**Calculated volume per atom and band gap of crystals of space group Amm2**

In this experiment the volume per atom and band gap of 8 crystals of space group Amm2 were computed with r2SCAN+rVV10, and the unnamed code was used for all runs. The table collects the results.

\begin{tabular}{lrr}
\hline
crystal & volume per atom (Å³) & band gap (eV) \\
\hline
Ba2NbBiO6 & 16.625 & 0.43 \\
ScNbSn2F6 & 15.752 & 0.00 \\
AlBPN & 15.245 & 0.00 \\
InB2PN2 & 13.824 & 0.86 \\
V3Rh5 & 13.301 & 0.00 \\
GaB2PN2 & 13.050 & 1.20 \\
AlB2PN2 & 12.884 & 1.11 \\
Sr2ZrGeO6 & 12.782 & 3.18 \\
\hline
\end{tabular}

The largest volume per atom in this set belongs to Ba2NbBiO6 (16.625 Å³) and the smallest to Sr2ZrGeO6 (12.782 Å³). Crystals with a larger volume per atom tend to have a smaller band gap.

The tendency does not hold for Ba2NbBiO6 compared with AlBPN. With 16.625 Å³ its volume per atom is larger than the 15.245 Å³ of AlBPN, while its band gap of 0.43 eV is larger than 0.00 eV. Moving one element down its group gives the series AlB2PN2 12.884 Å³, GaB2PN2 13.050 Å³, InB2PN2 13.824 Å³, and the volume per atom rises throughout.